# Crystals that contain indium and their band gaps

Below are 15 crystals that contain indium. The columns give their band gaps. These values come from LAK calculations in VASP 6.6.1. All structures had been relaxed with PBEsol before this step. Mean atomic mass is taken from the formula. It is not part of the computed results.

```
crystal             mean atomic mass (u)  band gap (eV)
InAuPd3 (Cm)                       126.2            0.0
GaIn (R-3m)                         92.3            0.0
Mg2In4SbAs (Cc)                     88.1            0.0
Y2InPdPb4 (P4/mmm)                 153.5            0.0
InCu2Au (P-3m1)                    109.7            0.0
Y2InPdSn4 (P4/mmm)                 109.2            0.0
Al3GaInSb5 (Imm2)                   87.4            1.2
GaInN2 (R-3m)                       53.1            1.5
Sc5GaIn2N8 (Cm)                     39.8            1.7
Al3GaInAs5 (Imm2)                   64.0            1.8
AlIn3Cd2O8 (R-3m)                   51.7            1.9
Al3In3As2P4 (Cm)                    58.3            2.1
AlGa2In2P5 (Cm)                     55.1            2.2
Al5InAs2P4 (Cm)                     43.6            2.4
Sc2GaIn3N6 (C2/m)                   49.0            2.4
```

Crystals with a higher mean atomic mass mostly have a smaller band gap. This is a tendency, not a strict rule. An exception: AlGa2In2P5 has a mean atomic mass of 55.1 u, above the 39.8 u of Sc5GaIn2N8. Its band gap, 2.2 eV, is larger than the 1.7 eV of Sc5GaIn2N8. Split the table by whether the crystals contain palladium. The 3 that do have a mean band gap of 0.0 eV. The rest have 1.4 eV. Mg2In4SbAs has a mean atomic mass of 88.1 u, and Al3GaInSb5 one of 87.4 u. These are nearly equal. The band gap is 0.0 eV for Mg2In4SbAs but 1.2 eV for Al3GaInSb5.

These results do not tell us whether every crystal here can be made. Some of them exist only on paper.